### Crystals of space group R3 that contain oxygen: lattice parameter c and mean nearest-neighbour distance

The table below lists 9 crystals of space group R3 that contain oxygen with their lattice parameter c and mean nearest-neighbour distance, all calculated with LDA in ABINIT.

| crystal | c (Å) | mean nearest-neighbour distance (Å) |
|---|---|---|
| YSc2InO6 | 14.20 | 2.0606 |
| MgCdGe2O6 | 14.08 | 1.9109 |
| ScGaIn2O6 | 14.05 | 2.0077 |
| GaIn2BiO6 | 13.97 | 2.0505 |
| AlIn3O6 | 13.89 | 1.9722 |
| Mg2SiGeO6 | 13.47 | 1.8329 |
| AlGa3O6 | 13.18 | 1.8847 |
| Al3InO6 | 13.16 | 1.8767 |
| Al3GaO6 | 12.96 | 1.8510 |

Crystals with a larger mean nearest-neighbour distance mostly have a larger lattice parameter c as well, although this is a tendency rather than a strict rule. Compare GaIn2BiO6 with MgCdGe2O6. Although the mean nearest-neighbour distance of GaIn2BiO6 (2.0505 Å) is larger than that of MgCdGe2O6 (1.9109 Å), the lattice parameter c of GaIn2BiO6 (13.97 Å) is smaller than that of MgCdGe2O6 (14.08 Å). For the mean nearest-neighbour distance, the two extremes are YSc2InO6, at 2.0606 Å, and Mg2SiGeO6, at 1.8329 Å.